Below are the lattice parameter a and c-axis phonon-limited resistivity at 300 K of 11 crystals of space group P6_3mc, all calculated with r2SCAN in the unnamed plane-wave code.

```
crystal  a (Å)  c-axis phonon-limited resistivity at 300 K (μΩ cm)
ZrAlWC   3.132                                               136.6
TiAlWC   3.001                                                90.3
TiAlMoC  3.017                                                75.5
TaAlMoC  3.056                                                55.2
NbAlWC   3.050                                                46.4
NbSiC2   3.221                                                38.5
TaSiC2   3.217                                                23.9
ZrTaAlC  3.180                                                21.3
NbNiGe   4.092                                                18.9
TiTaAlC  3.058                                                17.3
TaNiGe   4.091                                                14.4
```

ZrAlWC has the highest c-axis phonon-limited resistivity at 300 K in the table, at 136.6 μΩ cm, and TaNiGe the lowest, at 14.4 μΩ cm. Broadly speaking, a crystal with a larger lattice parameter a has a lower c-axis phonon-limited resistivity at 300 K, but the pattern is not strict. Compare NbSiC2 with TiTaAlC. The lattice parameter a of NbSiC2 is larger (3.221 Å against 3.058 Å), and still its c-axis phonon-limited resistivity at 300 K of 38.5 μΩ cm is higher than that of TiTaAlC, which is 17.3 μΩ cm. Another case is ZrAlWC, which has a larger lattice parameter a than NbAlWC (3.132 Å vs. 3.050 Å) and still ends up with a higher c-axis phonon-limited resistivity at 300 K: 136.6 μΩ cm, compared with 46.4 μΩ cm for NbAlWC. For TiAlMoC and TiTaAlC, a similar lattice parameter a (3.017 Å, 3.058 Å) goes with a clearly different c-axis phonon-limited resistivity at 300 K (75.5 μΩ cm, 17.3 μΩ cm). Taking the 3 crystals that contain tungsten, the mean c-axis phonon-limited resistivity at 300 K is 91.1 μΩ cm, against 33.1 μΩ cm for the rest.